Crystals that contain sodium: Young's modulus, bulk modulus and Poisson's ratio

The table lists the Young's modulus, bulk modulus and Poisson's ratio of 10 crystals that contain sodium. All values were calculated with MACE-MPA-0 in MACE.

```
crystal                    Young's modulus (GPa)  bulk modulus (GPa)  Poisson's ratio
Na2ZrMoO6 (R3)                               138                 100           0.2690
NaLa3Au2O6 (C2/m)                             72                  78           0.3458
NaMnF3 (cubic perovskite)                     68                  62           0.3181
Na3SbO4 (P-43n)                               47                  46           0.3286
Ba2NaLiPd2H6 (P-3m1)                          28                  41           0.3840
Na7LiSe4 (P-43m)                              40                  28           0.2655
Na4Mg4SbP3 (Cm)                               35                  26           0.2779
Na2Li4MnCl8 (I4/mmm)                          34                  25           0.2735
Na5InGe2 (P2_1/m)                             25                  19           0.2762
NaBr (rock salt)                              28                  19           0.2470
```

Crystals with a higher bulk modulus mostly have a higher Young's modulus as well. There are exceptions. One exception is Ba2NaLiPd2H6. It has a higher bulk modulus than Na4Mg4SbP3 (41 GPa against 26 GPa), but its Young's modulus is lower (28 GPa against 35 GPa). Mean bulk modulus: 75 GPa for the 3 crystals that contain oxygen, 31 GPa for the others.